Point defects in crystals that contain silicon compared by gap between filled and empty levels and maximum atomic spin moment

Each row of the table is one of 14 point defects in crystals that contain silicon, and the columns give the gap between filled and empty levels and maximum atomic spin moment. These values were obtained by calculation with PBEsol in GPAW 26.7.0.

```
crystal    crystal structure                                                defect  gap between filled and empty levels (eV)  max. spin moment of an atom (μB)
CoSi                   P2_13                                                25% Fe                                      0.00                             0.399
Si3Ge2                  C2/m  Ge vacancy (next to 1 Ge and 3 Si), cell of 29 atoms                                      0.00                             0.013
Si3Ge4Sn          I2_12_12_1                            Fe-doped, cell of 32 atoms                                      0.00                             1.869
FeSi                   P2_13                                               12.5% P                                      0.00                             0.165
TiSiC2                  P3m1                            Nb-doped, cell of 36 atoms                                      0.00                             0.093
Si3Ge3N8                  Cc            Ge vacancy (site 3 of 3), cell of 27 atoms                                      0.00                             0.180
SiC                   P6_3mc                                              6.25% Ag                                      0.00                             0.159
Co4SiGe3                  R3        25% Fe, −1% biaxial strain in the (0001) plane                                      0.00                             0.546
SiGe5N8                F-43m                                               3.12% C                                      0.00                             0.133
SiO2                   I-4m2                                                10% Ag                                      0.03                             0.140
Si5GeN8                  I-4   N vacancy (next to 1 Ge and 2 Si), cell of 27 atoms                                      0.15                             0.160
TiSiO4                 F-43m                     Ti interstitial, cell of 25 atoms                                      0.15                             1.401
MgZnSi2N4               P2_1             N vacancy (site 4 of 4), cell of 31 atoms                                      0.34                             0.139
Si3N4                  I-43d                                               6.25% C                                      0.73                             0.218
```

If you look for a link between maximum atomic spin moment and gap between filled and empty levels here, you will not find a clear one.